Listed here are 6 crystals that contain lead with their densities of states near the Fermi level, as calculated with MS2 in VASP. The structures used here had been relaxed beforehand with LDA, not with the method of the calculations themselves. The column of mean atomic mass needs no calculation, since the formula fixes it.

```
crystal	mean atomic mass (u)	DOS within 0.2 eV of the Fermi level (states/eV per atom)
CaPbH4 (P-6m2)	42	0.051
Mn2Al2GePb (P4mm)	74	0.304
Mn2Al2SnPb (P4mm)	82	0.317
Mn2Al2SiPb (P4mm)	67	0.329
PtPb4 (Ccce)	205	0.374
Pt3PbS4 (Pmmm)	115	0.413
```

I see a general tendency for the mean atomic mass to be higher in crystals whose density of states near the Fermi level is higher. The mean atomic mass of Mn2Al2SiPb is lower than that of Mn2Al2GePb (67 u against 74 u), even though Mn2Al2SiPb has the higher density of states near the Fermi level (0.329 states/eV per atom against 0.304 states/eV per atom). The density of states near the Fermi level changes direction along the series Mn2Al2SiPb 0.329 states/eV per atom, Mn2Al2GePb 0.304 states/eV per atom, Mn2Al2SnPb 0.317 states/eV per atom, in which only one element moves down its group.